**Calculated minimum optical phonon frequency and maximum zone-centre phonon frequency without LO shift of crystals of space group P4mm**

Using UPET with PET-OMat-S, we calculated the minimum optical phonon frequency and maximum zone-centre phonon frequency without LO shift of 11 crystals of space group P4mm. The results are tabulated here.

| crystal | min. optical phonon at Γ (cm⁻¹) | max. phonon at Γ, no LO shift (cm⁻¹) |
|---|---|---|
| Al3CoNiIr | 114 | 403 |
| ZrTiS2 | 30 | 336 |
| AlNiCuW | 135 | 305 |
| FeCoNi2 | 124 | 279 |
| Mn2Cu2SbAs | 93 | 269 |
| Mn2Fe2Ni3Pd | 74 | 260 |
| Cr3CoNiPd | 108 | 225 |
| CuRhMo2 | −67 | 224 |
| Na2Ca2SbAs | −54 | 216 |
| Cs2Sn2Br3Cl3 | −94 | 197 |
| LaSmSb2Te2 | 17 | 133 |

With 403 cm⁻¹, the maximum zone-centre phonon frequency without LO shift of Al3CoNiIr is the highest in the set. At the other end, LaSmSb2Te2 has 133 cm⁻¹. A higher minimum optical phonon frequency mostly goes with a higher maximum zone-centre phonon frequency without LO shift, though not in every case. This does not hold for Cr3CoNiPd and ZrTiS2: Cr3CoNiPd has the higher minimum optical phonon frequency (108 cm⁻¹ against 30 cm⁻¹), but its maximum zone-centre phonon frequency without LO shift is lower (225 cm⁻¹ against 336 cm⁻¹). A mean maximum zone-centre phonon frequency without LO shift of 206 cm⁻¹ is found for the 3 crystals that contain antimony. The remaining crystals average 279 cm⁻¹. In the table below, imaginary phonon frequencies are listed as negative values. Their presence shows that the structure, as given, is not stable.